### Computed values of Fermi velocity, density of states near the Fermi level and mean nearest-neighbour distance for crystals that contain molybdenum

The following table holds calculated Fermi velocity, density of states near the Fermi level and mean nearest-neighbour distance for 18 crystals that contain molybdenum. The calculations used PBEsol and were run in VASP 6.6.1.

| crystal | mean Fermi velocity (×10⁵ m/s) | DOS within 0.2 eV of the Fermi level (states/eV per atom) | mean nearest-neighbour distance (Å) |
|---|---|---|---|
| Mn2MoSi (Heusler) | 2.306 | 0.48 | 2.4783 |
| NiRu2Mo (P-6m2) | 3.089 | 1.31 | 2.5797 |
| Mo2SiN (P4/mmm) | 3.481 | 0.90 | 2.3245 |
| Al3Mo (Cu3Au type) | 3.908 | 0.78 | 2.7635 |
| TiMo (R-3m) | 4.179 | 1.24 | 2.6583 |
| ZrCrMo2 (P2/m) | 4.700 | 0.80 | 2.6549 |
| FeMo2 (CdI2 type) | 4.767 | 0.72 | 2.5755 |
| Ru3Mo (Imm2) | 4.946 | 0.85 | 2.6469 |
| Pt2Mo (Immm) | 5.390 | 0.60 | 2.7153 |
| PtMo (WC type) | 5.702 | 0.75 | 2.7561 |
| Ta2Mo (Fmmm) | 5.871 | 0.86 | 2.7112 |
| Al2Mo (Fmmm) | 6.256 | 0.57 | 2.6567 |
| AgMo3 (Cu3Au type) | 6.347 | 0.60 | 2.7918 |
| NbMo (Cmme) | 6.354 | 0.63 | 2.7102 |
| TaWMo2 (Cmm2) | 7.097 | 0.43 | 2.7083 |
| NbMo3 (Cmmm) | 7.163 | 0.50 | 2.7023 |
| TaWMo2 (P2/m) | 7.588 | 0.40 | 2.7321 |
| NbWMo (I4mm) | 8.221 | 0.42 | 2.7347 |

As a tendency, the density of states near the Fermi level is lower in those crystals whose Fermi velocity is higher. Compare Ta2Mo and Mn2MoSi: the first has the higher Fermi velocity, 5.871 ×10⁵ m/s against 2.306 ×10⁵ m/s, but its density of states near the Fermi level is higher, 0.86 states/eV per atom against 0.48 states/eV per atom. Taking the 3 crystals that contain tungsten as a group, their mean density of states near the Fermi level is 0.42 states/eV per atom, against 0.77 states/eV per atom for all others.